## Crystals that contain scandium: shear modulus and mean nearest-neighbour distance

Data: shear modulus and mean nearest-neighbour distance of 12 crystals that contain scandium, each value calculated in Quantum ESPRESSO 7.5 with PBEsol.

| crystal | structure | shear modulus (GPa) | mean nearest-neighbour distance (Å) |
|---|---|---|---|
| Sc2SbAs | P4/mmm | 45.6 | 2.810 |
| Sc2SbP | P4/mmm | 48.1 | 2.774 |
| ScTi3Ru4 | Im-3m | 104.5 | 2.661 |
| ScGaNi2 | Heusler | 54.8 | 2.579 |
| Sc3InN | Pm-3m | 89.5 | 2.391 |
| ScZrCo4Si4 | Cmmm | 109.0 | 2.349 |
| Y2ScInN4 | C2/m | 107.8 | 2.329 |
| ScInN2 | Pmmn | 114.2 | 2.237 |
| YSc4N5 | I4/m | 152.7 | 2.210 |
| Sc2AlInN4 | Cmmm | 144.8 | 2.163 |
| ScZr2B6 | R-3m | 233.9 | 2.045 |
| ScB2C2 | P4/mbm | 119.0 | 1.705 |

A larger mean nearest-neighbour distance generally goes with a lower shear modulus. An exception: YSc4N5, with a larger mean nearest-neighbour distance than ScB2C2 (2.210 Å against 1.705 Å), has a shear modulus of 152.7 GPa, which is higher than the 119.0 GPa of ScB2C2. The largest mean nearest-neighbour distance belongs to Sc2SbAs (2.810 Å), the smallest mean nearest-neighbour distance to ScB2C2 (1.705 Å).